Below are 11 crystals of space group Immm with their volume per atom and net spin moment per atom. All values were calculated in VASP at the PBE+U level.

| crystal | volume per atom (Å³) | net moment per atom (μB) |
|---|---|---|
| YMn3Fe4O12 | 10.63 | 0.20 |
| BaSrV2O7 | 13.38 | 0.00 |
| EuFe10Mo2 | 13.51 | 0.88 |
| EuFe10W2 | 13.55 | 0.88 |
| GdAl6Fe6 | 14.18 | 0.22 |
| Ba2CrCu2O5 | 14.51 | 0.00 |
| Ba2Fe2CuO5 | 14.65 | 0.00 |
| SrEu2Co6P6 | 16.36 | 1.11 |
| Gd3Ga8Au3 | 19.51 | 1.54 |
| CaEu2Zn8 | 22.16 | 1.34 |
| Gd6GaPt2 | 27.10 | 4.97 |

Where the volume per atom is larger, the net spin moment per atom tends to be larger as well. Ba2Fe2CuO5 goes against this: its volume per atom is larger than that of EuFe10Mo2 (14.65 Å³ against 13.51 Å³), yet its net spin moment per atom of 0.00 μB is smaller than the 0.88 μB of EuFe10Mo2. Ba2CrCu2O5 and YMn3Fe4O12 also go against the trend. Ba2CrCu2O5 has the larger volume per atom (14.51 Å³ against 10.63 Å³), yet its net spin moment per atom is smaller (0.00 μB against 0.20 μB). Range of volume per atom: from 10.63 Å³ for YMn3Fe4O12 up to 27.10 Å³ for Gd6GaPt2. Averaged over the 5 crystals that contain iron, the volume per atom is 13.30 Å³. The remaining crystals average 18.84 Å³.